# Computed mean nearest-neighbour distance and density for crystals that contain selenium

For 8 crystals that contain selenium, the mean nearest-neighbour distance and density were calculated with PBE, using Quantum ESPRESSO 7.5, and are collected in the table.

```
crystal,structure,mean nearest-neighbour distance (Å),density (g/cm³)
In2Se3,R-3c,2.73,5.81
Cd2Ge2Te2SeS,Pmm2,2.68,5.72
ZnSnTeSe,R3m,2.74,5.62
ZnCdSe2,P3m1,2.54,5.24
ZnCdSeS,R3m,2.44,4.84
MgCu2SiSe4,P-3m1,2.34,4.43
Mg2Zn2Te3Se,Pmm2,2.63,4.41
MgZnSe2,P3m1,2.51,4.08
```

- The density is highest for In2Se3 and lowest for MgZnSe2, with values of 5.81 g/cm³ and 4.08 g/cm³ respectively.
- Where the mean nearest-neighbour distance is larger, the density is usually higher too.
- One exception is given by Mg2Zn2Te3Se and ZnCdSeS, with values of mean nearest-neighbour distance of 2.63 Å and 2.44 Å and values of density of 4.41 g/cm³ and 4.84 g/cm³. Here the crystal with the larger mean nearest-neighbour distance, Mg2Zn2Te3Se, has the lower density.
- Averaged over the 3 crystals that contain magnesium, the density is 4.31 g/cm³. The remaining crystals average 5.45 g/cm³.